Calculated values of band gap and ionisation energy for films that contain strontium

The table below lists the band gap and ionisation energy of 8 films that contain strontium, which I calculated with LDA in SIESTA. The crystal structures had been relaxed with PBEsol before these calculations.

```
crystal           crystal structure    film  band gap (eV)  ionisation energy (eV)
Sr2ZrHfO6(100)                 I4/m  11.5 Å           3.78                     6.0
SrHfO3(100)                    Pnma  11.5 Å           3.78                     6.0
Sr2ScVO6(100)                  I4/m   5.5 Å           2.04                     5.6
Sr2MgWO6(100)                  I4/m  11.1 Å           1.72                     5.4
BaSrCuO3(010)                  Imm2   8.1 Å           0.60                     3.3
SrNiO2(001)                    Cmcm   7.4 Å           0.15                     3.2
BaSrZnAs2(11-20)               P3m1   4.4 Å           0.26                     2.7
Sr2ZrHfN4(010)                 C2/m   8.3 Å           0.34                     2.3
```

The mean band gap is 2.63 eV among the 3 crystals that contain hafnium and 0.95 eV among the others. The band gap and the ionisation energy mostly rise together in this table: a larger band gap usually goes with a higher ionisation energy. This does not hold for Sr2ZrHfN4(010) and SrNiO2(001). Although the band gap of Sr2ZrHfN4(010) is larger (0.34 eV compared with 0.15 eV), its ionisation energy of 2.3 eV is lower than the 3.2 eV of SrNiO2(001).